The table below lists the electron affinity, ionisation energy and minimum direct gap of 17 films with (11-20) faces. I calculated all values with PBEsol in GPAW. All structures come from an earlier relaxation with PBE.

| crystal | crystal structure | film | electron affinity (eV) | ionisation energy (eV) | minimum direct gap (eV) |
|---|---|---|---|---|---|
| Ga3AsP2(11-20) | P3m1 | 5.9 Å | 4.9 | 5.327 | 0.6 |
| AlGaBiSb(11-20) | R3m | 9.0 Å | 3.9 | 4.491 | 0.7 |
| GeSn(11-20) | R-3m | 6.6 Å, H-capped | 3.8 | 4.578 | 0.8 |
| GaInN2(11-20) | – | 7 Å, Ga at the surface | 4.9 | 5.736 | 0.8 |
| In2SbP(11-20) | R3m | 8.9 Å | 4.1 | 4.885 | 0.8 |
| Pb3TeSeS(11-20) | P3m1 | 6.6 Å | 4.0 | 4.707 | 0.9 |
| GaInAs2(11-20) | R3m | 8.4 Å | 4.1 | 5.001 | 0.9 |
| GaAlSb2(11-20) | R3m | 8.8 Å | 4.1 | 4.758 | 1.0 |
| Ga2PN(11-20) | P3m1 | 5.3 Å | 4.5 | 5.448 | 1.1 |
| Si2GeSn(11-20) | P3m1 | 10.3 Å, H-capped | 3.6 | 4.560 | 1.3 |
| Be2Cd2TeS3(11-20) | P3m1 | 9.8 Å | 3.8 | 5.140 | 1.4 |
| GaAlN2(11-20) | P3m1 | 4.8 Å | 4.0 | 5.518 | 1.5 |
| AlBPN(11-20) | P3m1 | 9.5 Å | 3.5 | 5.026 | 1.6 |
| GaInP2(11-20) | P3m1 | 8.1 Å | 3.8 | 5.467 | 1.6 |
| AlInP2(11-20) | R3m | 4.0 Å | 3.8 | 5.782 | 2.1 |
| SrPbTe2(11-20) | R-3m | 4.7 Å | 2.7 | 4.883 | 2.3 |
| NaBiF4(11-20) | R-3m | 8.2 Å | 2.4 | 6.659 | 4.3 |

As a tendency, the electron affinity falls as the minimum direct gap rises in this table. Compare Ga2PN(11-20) with AlGaBiSb(11-20). Although Ga2PN(11-20) has the larger minimum direct gap, 1.1 eV against 0.7 eV, its electron affinity of 4.5 eV is larger than that of AlGaBiSb(11-20), 3.9 eV.